We calculate the volume per atom and formation energy of 12 crystals of space group Pmn2_1 that contain tin with PET-MAD-S 1.6, using UPET 0.3.1, and collect the results below.

| crystal | volume per atom (Å³) | formation energy (eV/atom) |
|---|---|---|
| GeSn2C | 21.5 | 0.5257 |
| Ag2SiSn | 19.9 | 0.2838 |
| Ag2PdSn | 17.7 | -0.1496 |
| Ti2SiSn | 17.7 | -0.4056 |
| Ag3Au3Sn2 | 19.2 | 0.0155 |
| ZnAg2SnS4 | 23.0 | -0.5149 |
| ZrTiSn2 | 21.8 | -0.3538 |
| Sn2SeS | 26.8 | -0.4767 |
| Pt2SiSn | 17.3 | -0.5952 |
| Ge3Sn | 25.9 | 0.0432 |
| CuAg2Sn | 17.3 | 0.0859 |
| InCuAu2Sn4 | 23.2 | -0.0115 |

GeSn2C tops the table in formation energy with 0.5257 eV/atom. Pt2SiSn sits at the bottom with -0.5952 eV/atom. The formation energy gives no useful indication of the volume per atom here.